**Computed surface energy and mean nearest-neighbour distance of films that contain titanium**

Below are 8 films that contain titanium with their surface energy and mean nearest-neighbour distance. All values are calculated: SevenNet-l3i5, run in SevenNet 0.13.0.

```
crystal        crystal structure    film  surface energy (J/m²)  mean nearest-neighbour distance (Å)
Ti3Se4(0001)              P6_3/m   3.6 Å                    0.5                               2.4610
Ti2GaC(10-10)           P6_3/mmc   5.3 Å                    1.9                               2.1913
Ti3MoN2(100)                Imm2   4.1 Å                    1.6                               2.0309
SrTiO3(100)               I4/mcm   5.6 Å                    0.8                               1.9758
Ti2O3(001)                  Pnma   4.1 Å                    1.4                               1.9111
TiTaO4(010)                 Cmmm  13.6 Å                    0.5                               1.9763
TiSiGe(001)                 P2/c   6.3 Å                    1.5                               2.4818
TiCoBi(110)         half-Heusler   6.3 Å                    1.3                               2.5043
```

Sorting by surface energy gives no clear order in the mean nearest-neighbour distance. Mean surface energy: 0.9 J/m² for the 3 crystals that contain oxygen, 1.4 J/m² for the rest.